## Calculated lattice parameter a, formation energy, density and band gap of crystals of space group P-4m2

The table below holds the lattice parameter a, formation energy, density and band gap of 12 crystals of space group P-4m2. All values were calculated with WC in GPAW 26.7.0.

| crystal | a (Å) | formation energy (eV/atom) | density (g/cm³) | band gap (eV) |
|---|---|---|---|---|
| Ge3Pb | 4.2218 | 0.1783 | 6.5 | 0.0 |
| SiGe3 | 3.9741 | 0.0150 | 4.6 | 0.2 |
| GaBP2 | 3.4860 | -0.1836 | 3.8 | 0.2 |
| Al3GaSb2As2 | 4.1894 | -0.2665 | 4.4 | 0.8 |
| In3AgAs2Se2 | 4.2756 | -0.2764 | 5.7 | 0.0 |
| Fe4Co2SiGe | 3.9612 | -0.2899 | 8.3 | 0.0 |
| CdPbSe2 | 4.4790 | -0.3734 | 6.0 | 0.6 |
| Al3GaAs2N2 | 3.6263 | -0.4336 | 4.2 | 0.4 |
| Al3AgAs2Se2 | 3.9964 | -0.4978 | 4.4 | 1.0 |
| ZnCdSe2 | 4.1180 | -0.6061 | 5.6 | 0.7 |
| Sc3AgAs2Se2 | 4.3082 | -0.8820 | 4.2 | 1.0 |
| HfSnO4 | 3.5637 | -2.5619 | 8.9 | 1.9 |

In the table, the largest lattice parameter a belongs to CdPbSe2 (4.4790 Å) and the smallest lattice parameter a to GaBP2 (3.4860 Å). The values of density and lattice parameter a in the table appear unrelated. The mean lattice parameter a is 4.2354 Å for the 5 crystals that contain selenium and 3.8604 Å for all others.